Table of elastic constant C12, minimum optical phonon frequency and maximum zone-centre phonon frequency without LO shift for crystals that contain lead

For 9 crystals that contain lead, the table gives elastic constant C12, minimum optical phonon frequency and maximum zone-centre phonon frequency without LO shift as calculated with PBE in CP2K.

| crystal | C12 (GPa) | min. optical phonon at Γ (cm⁻¹) | max. phonon at Γ, no LO shift (cm⁻¹) |
|---|---|---|---|
| Ge2PbSe3 (P-3m1) | 22.1 | −74 | 176.8 |
| CdPbSe2 (P3m1) | 25.1 | 14 | 167.7 |
| Pb2TeSe (P-4m2) | 33.1 | 15 | 117.8 |
| HgPbTeSe (R3m) | 29.9 | 16 | 137.4 |
| SiSn2Pb (P3m1) | 26.9 | 23 | 396.5 |
| Cd2PbSe3 (P-3m1) | 38.5 | 34 | 152.3 |
| Si6SnPb (R3m) | 38.6 | 52 | 435.5 |
| Ni3SnPbS2 (R-3m) | 51.5 | 53 | 359.5 |
| Y6SnPb (P4/mmm) | 38.5 | 64 | 159.8 |

The elastic constant C12 ranges from 22.1 GPa for Ge2PbSe3 to 51.5 GPa for Ni3SnPbS2. As a rule, where the minimum optical phonon frequency is higher, the elastic constant C12 is higher too. SiSn2Pb and Pb2TeSe run against this: SiSn2Pb has the higher minimum optical phonon frequency (23 cm⁻¹ against 15 cm⁻¹), yet its elastic constant C12 is lower (26.9 GPa against 33.1 GPa). The minimum optical phonon frequency hardly differs between Si6SnPb (52 cm⁻¹) and Ni3SnPbS2 (53 cm⁻¹), while the elastic constant C12 does (38.6 GPa against 51.5 GPa). For the 5 crystals that contain selenium, the mean elastic constant C12 is 29.7 GPa. For the rest it is 38.9 GPa. The table lists imaginary phonon frequencies as negative numbers, and any such value shows that the structure is unstable in this form.